### Films with (100) faces, calculated surface energy and work function

Quantum ESPRESSO calculations with PBEsol gave the surface energy and work function of the 17 films with (100) faces tabulated below.

```
crystal         crystal structure    film  surface energy (J/m²)  work function (eV)
Ti2O3(100)                   Pnma  15.6 Å                    1.6                5.08
CoNiSi4(100)                 Pmmn   7.5 Å                    1.8                5.06
CoNi2Si6(100)                Immm   5.7 Å                    1.8                4.99
CoNiSi2(100)               Pmn2_1   6.3 Å                    2.3                4.81
NbNi3(100)                 I4/mmm   3.6 Å                    2.9                4.62
NiCu2Sn(100)               Pmn2_1   4.3 Å                    1.2                4.60
WMoSi4(100)                  C2/m   3.9 Å                    2.7                4.46
Al2Cu(100)                 I4/mcm  12.0 Å                    1.6                4.42
SrAu2As2(100)              P4/nmm   9.0 Å                    0.7                4.28
AlIn4SbP4(100)                I-4   4.7 Å                    0.9                4.25
Ti2CO2(100)                 I-4m2   6.5 Å                    0.1                3.70
BaIn2SiGe(100)               I4mm   4.6 Å                    0.6                3.64
BaAl4(100)                 I4/mmm   9.0 Å                    0.9                3.54
ScTaAl2(100)               Pmn2_1   7.6 Å                    1.6                3.52
Sc4InN5(100)                 C2/m  18.4 Å                    3.3                3.42
Ti5VN6(100)                  C2/m  12.6 Å                    1.3                3.06
Zr5C2N3(100)                 C2/m  14.6 Å                    2.1                2.67
```

The surface energy shows no clear dependence on the work function in these data. For NbNi3(100) the work function is 4.62 eV and the surface energy is 2.9 J/m². For NiCu2Sn(100) they are 4.60 eV and 1.2 J/m², so only the surface energy differs clearly.